# Results for crystals of four elements: Poisson's ratio and elastic constant C13

The table lists Poisson's ratio and elastic constant C13 for 16 crystals of four elements. I calculated every value with PBE, running GPAW 26.7.0.

| crystal | structure | Poisson's ratio | C13 (GPa) |
|---|---|---|---|
| SrTi2SnO6 | P4/mmm | 0.2657 | 109.30 |
| KLaHf2O6 | P4/mmm | 0.2657 | 92.44 |
| YScInN3 | P3m1 | 0.2626 | 80.75 |
| MgZn2CdO4 | P3m1 | 0.3512 | 79.71 |
| Ba2ZrTiO6 | P4mm | 0.2364 | 78.93 |
| Sc2AlBiO6 | R-3 | 0.2837 | 62.01 |
| Be2HgTe2Se | I-4m2 | 0.2782 | 39.67 |
| Zn2HgTe2S | P3m1 | 0.3229 | 28.74 |
| AlBSbAs | P3m1 | 0.2189 | 27.29 |
| Cd2HgTe2S | P3m1 | 0.3416 | 26.16 |
| MgCd3Te2Se2 | P3m1 | 0.3342 | 25.06 |
| MgHg2Te2Se | P3m1 | 0.3422 | 23.61 |
| Li3LaBiP | P3m1 | 0.2321 | 21.27 |
| K2Sn2SbP | P3m1 | 0.2470 | 14.07 |
| Rb2Na2PBr | P4mm | 0.2853 | 10.40 |
| KNaHI | P4mm | 0.3601 | 5.36 |

Looking at Poisson's ratio, KNaHI comes out highest at 0.3601 and AlBSbAs lowest at 0.2189. I can't see any clear relation between the Poisson's ratio and the elastic constant C13 in this table. On average, the Poisson's ratio is 0.3425 for the 3 crystals that contain magnesium and 0.2769 for the others. Take Sc2AlBiO6 and Rb2Na2PBr. Their Poisson's ratio is almost equal (0.2837 against 0.2853), while their elastic constant C13 differs clearly (62.01 GPa against 10.40 GPa).